Surface energy and density of states near the Fermi level of films with (100) faces

For 13 films with (100) faces, the table gives surface energy and density of states near the Fermi level as calculated with PBE in FLEUR.

| crystal | crystal structure | film | surface energy (J/m²) | DOS within 0.2 eV of the Fermi level (states/eV per atom) |
|---|---|---|---|---|
| WMo(100) | Cmmm | 9.5 Å | 3.615 | 1.03 |
| WSi2(100) | I4/mmm | 9.7 Å | 2.662 | 0.53 |
| NbNi3(100) | I4/mmm | 5.5 Å | 2.558 | 1.20 |
| Ni4ReMo(100) | C2/m | 11.5 Å | 2.491 | 0.98 |
| PdIr2(100) | I4/mmm | 6.9 Å | 2.451 | 1.80 |
| TiSi(100) | Pnma | 16.3 Å | 2.340 | 0.52 |
| TaPd3(100) | I4/mmm | 7.9 Å | 2.082 | 0.84 |
| TiCu(100) | P4/nmm | 9.4 Å | 2.025 | 0.87 |
| TiTaSi2(100) | Immm | 7.1 Å | 1.993 | 0.68 |
| NiCu5(100) | C2/m | 11.4 Å | 1.617 | 0.45 |
| AlCu3(100) | Pmmn | 8.5 Å | 1.317 | 0.40 |
| Ag3Pd(100) | Pnnm | 10.0 Å | 0.896 | 0.35 |
| AlAg(100) | P2/m | 3.7 Å | 0.894 | 0.31 |

- Density of states near the Fermi level and surface energy tend to rise together, with a higher density of states near the Fermi level mostly paired with a higher surface energy.
- One exception is PdIr2(100). Its density of states near the Fermi level is higher than that of WSi2(100), 1.80 states/eV per atom against 0.53 states/eV per atom, but its surface energy is lower, 2.451 J/m² against 2.662 J/m².
- At 3.615 J/m², the surface energy of WMo(100) is the highest in the table. At 0.894 J/m², that of AlAg(100) is the lowest.